Using VASP, the minimum optical phonon frequency, maximum zone-centre phonon frequency without LO shift and Young's modulus of the 9 crystals of three elements collected in this table were computed with r2SCAN.

| crystal | min. optical phonon at Γ (cm⁻¹) | max. phonon at Γ, no LO shift (cm⁻¹) | Young's modulus (GPa) |
|---|---|---|---|
| BaPbO2 (P4/mmm) | -268.0 | 299 | 109 |
| ScNbO4 (Cmmm) | -126.6 | 804 | 247 |
| CsGeI3 (cubic perovskite) | -93.0 | 69 | 32 |
| Cd2HgTe3 (I-4m2) | 24.0 | 147 | 38 |
| Ga4As3P (Amm2) | 63.2 | 345 | 123 |
| Sr3BiN (Pm-3m) | 71.7 | 240 | 94 |
| AlInO3 (R3c) | 150.4 | 701 | 276 |
| Mg2SiO4 (spinel) | 213.3 | 835 | 323 |
| TaAlFe2 (Heusler) | 222.8 | 349 | 395 |

Among these crystals, TaAlFe2 has the highest Young's modulus, 395 GPa, and CsGeI3 the lowest Young's modulus, 32 GPa. Moving to entries with a higher maximum zone-centre phonon frequency without LO shift, one usually finds that the Young's modulus is higher as well. Compared with TaAlFe2, ScNbO4 has a higher maximum zone-centre phonon frequency without LO shift (804 cm⁻¹ vs. 349 cm⁻¹) and still a lower Young's modulus (247 GPa vs. 395 GPa), contrary to the trend. Despite nearly equal maximum zone-centre phonon frequency without LO shift (345 cm⁻¹ for Ga4As3P, 349 cm⁻¹ for TaAlFe2), these two crystals differ clearly in Young's modulus (123 GPa and 395 GPa). Imaginary phonon frequencies appear in this table with a negative sign. Any such value means that the structure is unstable in this form.